For each of 9 point defects in crystals that contain hafnium, the table gives the maximum shift of a host atom and outward shift of the neighbours as calculated with PBE+D3(BJ) in VASP 6.6.1.

| crystal | crystal structure | defect | max. shift of a host atom (Å) | mean outward shift of neighbours (Å) |
|---|---|---|---|---|
| ZrHf2Se6 | P-3m1 | Zr-on-Hf antisite, cell of 36 atoms | 0.02 | 0.02 |
| ZrHf2S6 | R-3 | Hf-on-Zr antisite, cell of 36 atoms | 0.02 | −0.02 |
| Zr2Hf2Se7S | Pm | Zr-on-Hf antisite (next to 1 S and 5 Se), cell of 24 atoms | 0.03 | 0.02 |
| ZrHfSeS3 | P3m1 | S vacancy (site 2 of 3), cell of 23 atoms | 0.07 | 0.07 |
| HfAsI | P3m1 | As vacancy, −1% biaxial strain in the (0001) plane, cell of 26 atoms | 0.08 | 0.01 |
| ZrHf3Te2Se6 | Pm | Se vacancy (site 5 of 6), cell of 23 atoms | 0.08 | 0.07 |
| ZrHfN2Cl2 | R3m | N vacancy (next to 1 Hf and 3 Zr), cell of 23 atoms | 0.12 | 0.02 |
| Hf3TiS8 | P2/m | S vacancy (site 1 of 4), cell of 23 atoms | 0.13 | 0.09 |
| ZrHf2Se5S | P3m1 | Zr vacancy, cell of 35 atoms | 1.09 | 0.18 |

- Crystals with a larger outward shift of the neighbours tend to have a larger maximum shift of a host atom as well.
- The tendency does not hold for the S vacancy in ZrHfSeS3 and the N vacancy in ZrHfN2Cl2. Here the crystal with the larger outward shift of the neighbours, the S vacancy in ZrHfSeS3 (0.07 Å against 0.02 Å), has the smaller maximum shift of a host atom (0.07 Å against 0.12 Å).
- The comparison of the Zr-on-Hf antisite in ZrHf2Se6 with the As vacancy in HfAsI gives a further exception. The outward shift of the neighbours is 0.02 Å for the Zr-on-Hf antisite in ZrHf2Se6 and 0.01 Å for the As vacancy in HfAsI, so the Zr-on-Hf antisite in ZrHf2Se6 has the larger outward shift of the neighbours, yet its maximum shift of a host atom of 0.02 Å is smaller than the value of 0.08 Å for the As vacancy in HfAsI.